## Crystals that contain aluminium and their c-axis phonon-limited resistivity at 300 K and volume per atom

The table lists the c-axis phonon-limited resistivity at 300 K and volume per atom of 8 crystals that contain aluminium. All values were calculated with PBEsol in the unnamed code.

| crystal | structure | c-axis phonon-limited resistivity at 300 K (μΩ cm) | volume per atom (Å³) |
|---|---|---|---|
| Al3Ni2 | P-3m1 | 6.56 | 13.48 |
| Al6Cu | R-3 | 5.63 | 15.38 |
| Ti3Al2RuN2 | P3m1 | 221.55 | 12.91 |
| TaAl2Cu | P4/mmm | 6.62 | 14.55 |
| Ti5Al4Cu | P4/mmm | 43.61 | 15.35 |
| TiAl2Ag | I-4m2 | 22.75 | 15.96 |
| ZrAl6W | P4/mmm | 92.49 | 15.90 |
| Al2CuPt | P3m1 | 7.10 | 14.36 |

- The volume per atom and the c-axis phonon-limited resistivity at 300 K appear unrelated in this table.
- The lowest c-axis phonon-limited resistivity at 300 K belongs to Al6Cu (5.63 μΩ cm). The highest belongs to Ti3Al2RuN2 (221.55 μΩ cm).
- A mean c-axis phonon-limited resistivity at 300 K of 95.97 μΩ cm holds for the 3 crystals that contain titanium. The other crystals have a mean c-axis phonon-limited resistivity at 300 K of 23.68 μΩ cm.